Elastic constant C12, transverse speed of sound, longitudinal speed of sound and elastic constant C44 calculated for crystals that contain mercury

We calculated the elastic constant C12, transverse speed of sound, longitudinal speed of sound and elastic constant C44 of 13 crystals that contain mercury with r2SCAN+rVV10 in VASP. The results are collected in the table.

```
crystal      structure  C12 (GPa)  transverse speed of sound (km/s)  longitudinal speed of sound (km/s)  C44 (GPa)
MgCdHgS3          P3m1       51.0                               1.8                                 4.1       14.1
HgPd3       Cu3Au type      155.1                               1.6                                 4.0       60.5
HgCdTe2         P4/mmm       47.8                               1.6                                 3.2       18.3
MgCdHgSe3         P3m1       42.9                               1.6                                 3.5       12.5
MgCdHgTe3         P3m1       33.0                               1.5                                 3.2       11.6
HgF2          fluorite       85.5                               1.5                                 3.9       13.6
Ag3Hg       Cu3Au type       93.3                               1.5                                 3.4       39.9
ZrHg3       Cu3Au type       91.3                               1.5                                 3.2       48.2
HgPbTe2         P4/mmm       45.5                               1.4                                 2.8       10.0
HgS        zinc blende       56.8                               1.3                                 3.2       20.8
HgTe       zinc blende       37.8                               1.3                                 2.8       20.0
HgTe          wurtzite       37.0                               1.3                                 2.8       10.4
HgSe          wurtzite       47.6                               1.2                                 2.9       10.2
```

The transverse speed of sound and the longitudinal speed of sound tend to rise together: a higher transverse speed of sound usually comes with a higher longitudinal speed of sound. The tendency fails for HgCdTe2 and HgF2. Although HgCdTe2 has the higher transverse speed of sound, 1.6 km/s against 1.5 km/s, its longitudinal speed of sound of 3.2 km/s is lower than the 3.9 km/s of HgF2. Along MgCdHgS3 4.1 km/s, MgCdHgSe3 3.5 km/s, MgCdHgTe3 3.2 km/s, where a single element moves down its group, the longitudinal speed of sound drops at each step.